For 10 crystals that contain rhodium, the volume per atom and density were computed at the PBE level with VASP. The table gives the results. Unlike the other columns, the mean atomic mass comes from the formula and not from the calculations.

| crystal | structure | volume per atom (Å³) | mean atomic mass (u) | density (g/cm³) |
|---|---|---|---|---|
| Rh2Ir | P-6m2 | 14.25 | 132.7 | 15.5 |
| Rh5Ir | P-6m2 | 14.19 | 117.8 | 13.8 |
| AgRh4 | P-43m | 18.84 | 103.9 | 9.2 |
| Cs2RhC | P6/mmm | 30.82 | 95.2 | 5.1 |
| NdRh3B | Pm-3m | 15.38 | 92.8 | 10.0 |
| Rh2O | P6_3/mmc | 11.88 | 73.9 | 10.3 |
| KRh | P-1 | 21.53 | 71.0 | 5.5 |
| RhN | zinc blende | 12.16 | 58.5 | 8.0 |
| Al3Rh2 | Pn-3m | 18.95 | 57.4 | 5.0 |
| SrRhN2 | P4/mmm | 14.70 | 54.6 | 6.2 |

Of all entries, Cs2RhC has the largest volume per atom, 30.82 Å³, and Rh2O the smallest, 11.88 Å³. Crystals with a higher density mostly have a smaller volume per atom. An exception appears between Rh2Ir (density 15.5 g/cm³, volume per atom 14.25 Å³) and Rh2O (density 10.3 g/cm³, volume per atom 11.88 Å³). The density is higher for Rh2Ir, but its volume per atom is larger. Rh2Ir is denser than Rh2O although its volume per atom is larger. The reason is that its atoms are heavier on average: 132.7 u against 73.9 u.